Crystals that contain indium: formation energy, volume per atom and maximum atomic spin moment

The table below lists the formation energy, volume per atom and maximum atomic spin moment of 11 crystals that contain indium, calculated with PBE in VASP. Not all of the crystals listed here are necessarily accessible in practice, since calculations of this kind do not settle that question, and some exist only on paper.

| crystal | structure | formation energy (eV/atom) | volume per atom (Å³) | max. spin moment of an atom (μB) |
|---|---|---|---|---|
| La5In2Ni2Ag2 | Pbam | -0.39 | 26.01 | 0.00 |
| InFe3 | Cu3Au type | 0.16 | 13.83 | 2.42 |
| CaLu2In7Ni2 | R-3m | -0.22 | 22.98 | 0.00 |
| Zr2InCo2 | P4/mbm | -0.36 | 17.10 | 0.00 |
| InFeNi21Si6 | F-43m | -0.25 | 11.92 | 3.22 |
| V2In3Ir | P6_3/mmc | 0.34 | 19.46 | 2.20 |
| Li2NdIn | Heusler | -0.15 | 22.16 | 3.18 |
| Gd3InN | Pm-3m | -0.96 | 23.32 | 6.85 |
| Ga3In4Co3 | Im-3m | 0.00 | 18.21 | 0.69 |
| La5Mn3In2 | I2_13 | 0.02 | 27.69 | 3.05 |
| LaMn3In6 | P2_1/m | -0.04 | 22.48 | 3.31 |

The formation energy ranges from -0.96 eV/atom for Gd3InN to 0.34 eV/atom for V2In3Ir. Plotted against each other, the volume per atom and the formation energy of these crystals scatter without a clear trend.